Table of gap between filled and empty levels and defect formation energy for oxygen vacancies in crystals that contain oxygen

We use CP2K 2026.2 to calculate, with LDA, the gap between filled and empty levels and defect formation energy of 15 oxygen vacancies in crystals that contain oxygen. The table collects the results.

```
crystal,crystal structure,defect,gap between filled and empty levels (eV),defect formation energy (eV)
MgSnO2,Pm,"O vacancy (site 5 of 6), cell of 23 atoms",0.000,5.178
MgSn3O4,I4mm,"O vacancy, cell of 31 atoms",0.403,4.536
TiO2,C222_1,"O vacancy (site 1 of 3), cell of 35 atoms",0.504,6.382
Ag2O,P4_2/nnm,"O vacancy, +1.5% biaxial strain in the (001) plane, cell of 23 atoms",0.682,0.394
GeSn3O8,Immm,"O vacancy (site 3 of 3), cell of 23 atoms",1.090,4.327
SnO,–,"O vacancy, sheet, cell of 35 atoms",1.328,4.225
Al2CdSnO6,P-3m1,"O vacancy (next to 1 Al), cell of 29 atoms",1.470,1.913
Mg2ZnO3,P2/m,"O vacancy (site 3 of 4), cell of 23 atoms",1.477,6.080
GeO2,Pnnm,"O vacancy, −1% biaxial strain in the (100) plane, cell of 23 atoms",1.531,2.222
GeSnO4,Cmmm,"O vacancy (next to 1 Ge and 2 Sn), cell of 23 atoms",1.577,4.258
Ti2SnPb3O9,Cm,"O vacancy (site 2 of 6), cell of 44 atoms",1.972,3.384
SnSiO4,I4_1/amd,"O vacancy, cell of 35 atoms",2.235,4.944
SiGeN2O,Cm,"O vacancy (next to 2 Ge), cell of 29 atoms",3.255,3.642
SiO2,P4_2/mnm,"O vacancy, cell of 23 atoms",3.729,7.035
TiSi2O6,C222,"O vacancy (next to 2 Si), cell of 35 atoms",3.750,5.651
```

Of all entries, the O vacancy in TiSi2O6 shows the largest gap between filled and empty levels (3.750 eV), while the O vacancy in MgSnO2 shows the smallest gap between filled and empty levels (0.000 eV). We see no clear link between the gap between filled and empty levels and the defect formation energy here. The mean gap between filled and empty levels comes to 3.242 eV for the 4 crystals that contain silicon, against 1.094 eV for the rest. The gap between filled and empty levels hardly separates the O vacancy in Al2CdSnO6 (1.470 eV) from the O vacancy in Mg2ZnO3 (1.477 eV), but the defect formation energy does, with 1.913 eV against 6.080 eV. The defects are neutral, and their energies refer to atoms exchanged with the pure elements.